# Volume per atom and minimum direct gap of crystals of space group R-3m

Calculated with r2SCAN+D4 in the unnamed plane-wave code: volume per atom and minimum direct gap for 15 crystals of space group R-3m.

\begin{tabular}{lrr}
\hline
crystal & volume per atom (Å³) & minimum direct gap (eV) \\
\hline
Sb2Se3 & 27.33 & 0.218 \\
Sb2Te3 & 33.07 & 0.347 \\
Bi2Te2Se & 33.30 & 0.588 \\
Bi2Te2S & 32.16 & 0.655 \\
Bi2Se3 & 29.32 & 0.689 \\
CsS2O6 & 11.00 & 1.257 \\
GaP & 20.11 & 1.618 \\
GaIn3Cd2O8 & 13.15 & 1.646 \\
Zn2GaIn3O8 & 12.01 & 2.130 \\
GaCuO2 & 10.78 & 2.246 \\
InAlN2 & 10.34 & 3.000 \\
Mg3ZnO4 & 9.33 & 4.201 \\
CdCl2 & 25.09 & 4.365 \\
NaAlO2 & 9.31 & 5.997 \\
LiAlO2 & 7.92 & 7.705 \\
\hline
\end{tabular}

The minimum direct gap of LiAlO2, 7.705 eV, is the largest in the table. That of Sb2Se3, 0.218 eV, is the smallest. Minimum direct gap tends to be smaller where volume per atom is larger.

Compare CdCl2 and CsS2O6. CdCl2 has a larger volume per atom (25.09 Å³ vs 11.00 Å³), but its minimum direct gap is larger: 4.365 eV vs 1.257 eV. Mean minimum direct gap: 5.567 eV for the 3 crystals that contain aluminium, 1.663 eV for the others.